Crystals of three elements: mean nearest-neighbour distance and density

This table covers 11 crystals of three elements. It gives their mean nearest-neighbour distance and density, calculated with PET-OMAD-S+D3(BJ). The program was UPET 0.3.1. Mean atomic mass comes from the chemical formula alone, not from the calculations.

```
crystal,mean nearest-neighbour distance (Å),mean atomic mass (u),density (g/cm³)
CsPbCl3 (cubic perovskite),3.01,89.29,4.3
Hf2GeN4 (I-42d),1.91,69.38,9.4
GeSeS (Pc),2.27,61.22,4.5
GaInN2 (P-4m2),2.00,53.14,6.7
GaInN2 (Pmc2_1),1.99,53.14,6.7
MgCd2Cl6 (P-31m),2.52,51.31,3.8
Y3Ge6N11 (P4bm),1.90,42.83,5.6
Sc5In3N8 (P3m1),2.13,42.58,5.3
SrTiO3 (R-3),1.99,36.70,4.8
Al4GaP5 (I-4),2.34,33.25,2.8
Ge2SiN4 (P2_1/m),1.77,32.77,4.7
```

The density and the mean nearest-neighbour distance tend to move in opposite directions. A higher density usually comes with a smaller mean nearest-neighbour distance. An exception: GaInN2 (P-4m2) has a higher density than Ge2SiN4 (6.7 g/cm³ against 4.7 g/cm³). Its mean nearest-neighbour distance is larger all the same (2.00 Å against 1.77 Å). Split the table. The 6 crystals that contain nitrogen average 6.4 g/cm³ in density. The others average 4.0 g/cm³. The density ranges from 2.8 g/cm³ for Al4GaP5 to 9.4 g/cm³ for Hf2GeN4.